Listed are 15 point defects in crystals that contain indium with their defect formation energy and gap between filled and empty levels, as calculated with LDA in CP2K.

| crystal | crystal structure | defect | defect formation energy (eV) | gap between filled and empty levels (eV) |
|---|---|---|---|---|
| Al2GaInS6 | R3 | In-on-Al antisite (site 1 of 2), cell of 30 atoms | 1.50 | 1.526 |
| MgIn2S4 | spinel | O interstitial, cell of 29 atoms | -0.80 | 1.166 |
| GaInS2 | P-6m2 | In-on-Ga antisite, cell of 32 atoms | 0.27 | 0.944 |
| Ga3InSe4 | P3m1 | Se vacancy (site 2 of 4), cell of 31 atoms | 3.08 | 0.250 |
| In4TeSe2S | P3m1 | Te-on-Se antisite (site 1 of 2), cell of 32 atoms | 0.42 | 0.211 |
| AgInTe2 | P-4m2 | Te vacancy, cell of 31 atoms | 2.18 | 0.147 |
| In2TeSe | Pmn2_1 | Se-on-Te antisite (site 1 of 2), cell of 32 atoms | -0.32 | 0.096 |
| GaIn4AsP4 | R3m | As-on-P antisite (site 3 of 4), cell of 30 atoms | -0.05 | 0.091 |
| Al2In2As3P | R3m | Al vacancy (next to 1 As and 3 P), cell of 31 atoms | 3.51 | 0.000 |
| InSe | P6_3/mmc | In-on-Se antisite, cell of 32 atoms | 3.52 | 0.000 |
| Al2InN3 | Cm | N vacancy (site 3 of 6), cell of 35 atoms | 5.01 | 0.000 |
| Ga5InAs4P2 | Pm | As vacancy (site 1 of 4), cell of 23 atoms | 2.64 | 0.000 |
| In6As5P | P3m1 | In vacancy (site 1 of 6), cell of 35 atoms | 3.94 | 0.000 |
| AlIn2SbP2 | Imm2 | P vacancy (next to 2 Al and 2 In), cell of 29 atoms | 2.97 | 0.000 |
| GaInAsP | R3m | As vacancy, +1.5% biaxial strain in the (0001) plane, cell of 27 atoms | 1.93 | 0.000 |

Crystals with a higher defect formation energy generally have a smaller gap between filled and empty levels. Although the defect formation energy of the In-on-Al antisite in Al2GaInS6 is higher than that of the Se-on-Te antisite in In2TeSe (1.50 eV against -0.32 eV), its gap between filled and empty levels is larger (1.526 eV against 0.096 eV). The N vacancy in Al2InN3 has the highest defect formation energy in the table, at 5.01 eV, and the O interstitial in MgIn2S4 the lowest, at -0.80 eV.

Defect energies are for neutral defects, with atoms exchanged with the pure elements.